**A look at maximum atomic spin moment and maximum gap near the Fermi level in point defects in crystals that contain aluminium**

Here are 10 point defects in crystals that contain aluminium, with their maximum atomic spin moment and maximum gap near the Fermi level as calculated with PBE0 using VASP. The atoms sit where a prior relaxation with PBEsol placed them.

```
crystal	crystal structure	defect	max. spin moment of an atom (μB)	max. gap near the Fermi level (eV)
Al3GaSbAs2P	Pm	Al vacancy (next to 3 As and 1 Sb), cell of 31 atoms	0.111	0.33
Al5As2P3	R3m	P vacancy (site 3 of 3), cell of 29 atoms	0.072	0.83
Y3Al2InN6	P31m	16.7% O	0.167	0.88
AlAs	wurtzite	Ge-doped, cell of 36 atoms	0.139	1.10
ZnAl2Te2Se2	C2	10% Si	0.137	1.15
Al4GaP5	Cm	P vacancy (site 2 of 5), cell of 29 atoms	0.172	1.24
Al5As4P	I-4m2	Pb-doped, cell of 50 atoms	0.111	1.45
ScAl7N8	Cm	7.14% Hg	0.238	2.76
ScAl3O6	R3	Ge-doped, cell of 40 atoms	0.353	3.52
Al5GaN6	P31m	16.7% C	0.324	4.03
```

As a rule, maximum atomic spin moment and maximum gap near the Fermi level rise together in this table. The tendency has exceptions, among them Y3Al2InN6 with 16.7% O and Pb-doped Al5As4P. Although the maximum atomic spin moment of Y3Al2InN6 with 16.7% O is larger, at 0.167 μB against 0.111 μB, its maximum gap near the Fermi level is smaller: 0.88 eV against 1.45 eV. For maximum gap near the Fermi level, the 4 crystals that contain arsenic average 0.93 eV, against 2.26 eV for the others.